Density and volume per atom of crystals that contain nitrogen

The table below collects the density and volume per atom for 9 crystals that contain nitrogen, computed with LDA in CP2K. As for the mean atomic mass, that's read straight off the formula rather than computed.

| crystal | density (g/cm³) | volume per atom (Å³) | mean atomic mass (u) |
|---|---|---|---|
| Ga3B2P4N (R3m) | 4.195 | 14.595 | 36.87 |
| Al2InBN4 (P3m1) | 4.754 | 10.288 | 29.45 |
| GaInN2 (R-3m) | 8.144 | 10.834 | 53.14 |
| Mg2SiSnN4 (I-42m) | 4.411 | 11.831 | 31.43 |
| B4AsN3 (P3m1) | 4.525 | 7.348 | 20.02 |
| Al3As2N (P3m1) | 3.791 | 17.870 | 40.80 |
| B2AsN (P-4m2) | 4.994 | 9.190 | 27.64 |
| ScN (rock salt) | 4.502 | 10.875 | 29.48 |
| InB7N8 (Pmm2) | 3.143 | 9.990 | 18.91 |

Nothing in the table has a volume per atom above that of Al3As2N, 17.870 Å³, or below that of B4AsN3, 7.348 Å³. Broadly, crystals with a larger volume per atom also have a higher mean atomic mass, though not every pair follows this. One exception is Ga3B2P4N against GaInN2: Ga3B2P4N has the larger volume per atom (14.595 Å³ against 10.834 Å³), yet its mean atomic mass is lower, 36.87 u against 53.14 u. Look at GaInN2 and ScN. Their volume per atom is nearly the same (10.834 Å³, 10.875 Å³), but the mean atomic mass is not: 53.14 u for GaInN2, 29.48 u for ScN. Here the method is LDA, which usually gives slightly smaller volumes than measured and therefore slightly high densities.